Minimum direct gaps of crystals that contain zinc

The table below lists minimum direct gaps for 20 crystals that contain zinc, calculated with HSE06 in VASP. Before these calculations, the structures were relaxed with r2SCAN, which is not the method used here. Mean atomic masses follow from the formulas alone and are not part of the computed results.

| crystal | mean atomic mass (u) | minimum direct gap (eV) |
|---|---|---|
| ZnCd4Te5 (R3m) | 115.3 | 1.464 |
| ZnHgSe2 (R3m) | 106.0 | 0.736 |
| Zn3PbTe2Se2 (Pm) | 102.1 | 1.891 |
| Zn2AlAgTe4 (I-42m) | 97.0 | 2.002 |
| Zn5Te4Se (Cm) | 91.6 | 2.116 |
| ZnCu2GeTe2Se2 (P1) | 84.8 | 0.898 |
| Zn2PbS3 (P-3m1) | 72.4 | 1.938 |
| Zn3Cd2TeS4 (R3m) | 67.7 | 0.475 |
| ZnAlSbS (R3m) | 61.5 | 0.652 |
| ZnCu2GeSe2S2 (Fmm2) | 60.9 | 1.170 |
| MgZn5Se2S4 (P3m1) | 53.1 | 2.814 |
| MgZn2SeS2 (P3m1) | 49.7 | 2.849 |
| La2TiZnO6 (R-3) | 48.7 | 4.740 |
| Zn3BeSeS3 (R3m) | 47.5 | 3.539 |
| MgZn3S4 (P-43m) | 43.6 | 3.583 |
| TiZnCl6 (R-3) | 40.7 | 3.167 |
| ZnSiP2 (P-4m2) | 38.9 | 1.494 |
| ZnAlGaO4 (R3m) | 32.3 | 3.779 |
| TiZnF6 (R-3) | 28.4 | 6.431 |
| MgTi2ZnO6 (C2/c) | 28.1 | 5.335 |

The largest minimum direct gap in the table is that of TiZnF6, at 6.431 eV, and the smallest is that of Zn3Cd2TeS4, at 0.475 eV. A higher mean atomic mass mostly goes together with a smaller minimum direct gap in this table.

An exception is found in Zn3PbTe2Se2 and ZnAlSbS: the mean atomic mass of Zn3PbTe2Se2 is higher (102.1 u against 61.5 u), but its minimum direct gap of 1.891 eV is larger than the 0.652 eV of ZnAlSbS. Averaged over the 4 crystals that contain titanium, the minimum direct gap is 4.918 eV, against 1.962 eV for the remaining crystals.